Calculated with r2SCAN in VASP, the lattice parameter b and lattice parameter a of 6 crystals of space group Pnma that contain iridium are listed here.

```
crystal  b (Å)   a (Å)
IrC      3.156  5.5173
IrSi     3.247  5.5518
IrGe     3.579  5.5733
AlIr     2.916  6.1479
GaIr     2.958  6.1607
NbIrSi   3.790  6.4388
```

The largest lattice parameter b is that of NbIrSi, at 3.790 Å, and the smallest is that of AlIr, at 2.916 Å. Lattice parameter b and lattice parameter a show no clear relation in this table. The lattice parameter b rises at every step of IrC 3.156 Å, IrSi 3.247 Å, IrGe 3.579 Å, where a single element is replaced by the next one down its group.